**Films with (010) faces compared by surface energy, band gap and mean nearest-neighbour distance**

Below are 9 films with (010) faces. For each, the table gives surface energy, band gap and mean nearest-neighbour distance, calculated with PBEsol in VASP.

```
crystal          crystal structure    film  surface energy (J/m²)  band gap (eV)  mean nearest-neighbour distance (Å)
LaAsTe(010)                   Pnma   8.3 Å                    0.9           0.47                                 2.79
RuTe2(010)                    Pnnm  12.8 Å                    1.2           0.00                                 2.57
Na2SO4(010)                   Fddd   7.3 Å                    0.4           4.30                                 1.72
Sc2AlIn2N5(010)               Imm2   9.1 Å                    1.0           1.09                                 2.17
Li3AlGa2O6(010)               C2/m   4.3 Å                    1.8           2.07                                 1.88
TaNbVC3(010)                  Imm2   6.6 Å                    1.6           0.00                                 2.09
Pt3TeSe4S(010)                  Cm   5.7 Å                    0.9           0.00                                 2.42
NbPt2(010)                    Immm   4.0 Å                    2.9           0.00                                 2.66
ZrTiPb2O6(010)                Amm2   8.0 Å                    0.8           2.69                                 2.02
```

Mean nearest-neighbour distance spans from 1.72 Å for Na2SO4(010) to 2.79 Å for LaAsTe(010). So LaAsTe(010) has the largest mean nearest-neighbour distance and Na2SO4(010) the smallest mean nearest-neighbour distance. In most cases, the mean nearest-neighbour distance is smaller when the band gap is larger. This is a tendency, not a law. Take LaAsTe(010) and TaNbVC3(010). LaAsTe(010) has the larger band gap, 0.47 eV against 0.00 eV. But its mean nearest-neighbour distance is larger, 2.79 Å against 2.09 Å.